For 10 crystals that contain oxygen, the table gives the density, effective electron mass, band gap and volume per atom as calculated with PBEsol in GPAW 26.7.0.

| crystal | density (g/cm³) | electron mass (mₑ) | band gap (eV) | volume per atom (Å³) |
|---|---|---|---|---|
| BaHfAs2O8 (P-3m1) | 5.03 | 0.473 | 3.66 | 16.3 |
| LaYAg2W4O16 (C2) | 7.62 | 1.291 | 2.75 | 13.0 |
| SrO (rock salt) | 5.09 | 0.513 | 3.25 | 16.9 |
| ScAl3O6 (R3) | 3.96 | 2.377 | 5.15 | 9.3 |
| ScAl2InO6 (P-3m1) | 4.83 | 0.433 | 2.93 | 10.7 |
| TiSnS2O2 (Cmmm) | 4.68 | 0.403 | 0.31 | 15.5 |
| Sr2ZnWO6 (Fm-3m) | 6.94 | 1.588 | 2.80 | 12.5 |
| AlSbO4 (P3_221) | 3.81 | 0.470 | 2.82 | 15.4 |
| HfGeO4 (I4_1/amd) | 7.45 | 0.440 | 4.01 | 11.7 |
| Ca4SeO3 (Pm-3m) | 3.47 | 0.483 | 2.64 | 17.2 |

With 7.62 g/cm³, LaYAg2W4O16 tops the table in density, and Ca4SeO3 comes last with 3.47 g/cm³. Across the table, the density does not follow the volume per atom in any clear way. To convert from structure to density, we divide the mean atomic mass (u) by the volume per atom (Å³) and multiply by 1.6605, which gives g/cm³.